Values of Fermi velocity and Debye temperature in a set of crystals of three elements

For 13 crystals of three elements, the Fermi velocity and Debye temperature were calculated with HSE06 using the unnamed code, and the results are collected below.

```
crystal     structure  mean Fermi velocity (×10⁵ m/s)  elastic Debye temperature (K)
V2CrFe        Heusler                             4.3                          637.8
Ti2NiW         P4/mmm                             4.7                          339.7
La2CuPd        P4/mmm                             4.9                          175.0
Ti2AlMo        P4/mmm                             4.9                          430.0
NbCo2Rh        P4/mmm                             5.1                          558.1
TiAlPt2        P4/mmm                             5.5                          352.9
La2CuAg        P4/mmm                             5.8                          195.1
MgScCu2       Heusler                             6.0                          352.3
TiTaW2        Heusler                             6.2                          263.7
La2CuAu        P4/mmm                             6.4                          187.6
TaAlCu2        P4/mmm                             7.1                          384.8
NbRuGe          P-6m2                             7.5                          430.1
PtRhSi   half-Heusler                            11.0                          360.3
```

The values of Debye temperature scatter without a clear dependence on Fermi velocity. Grouping the crystals by whether they contain lanthanum gives a mean Debye temperature of 185.9 K for the 3 that do and 411.0 K for the others. Values of Debye temperature range from 175.0 K for La2CuPd to 637.8 K for V2CrFe.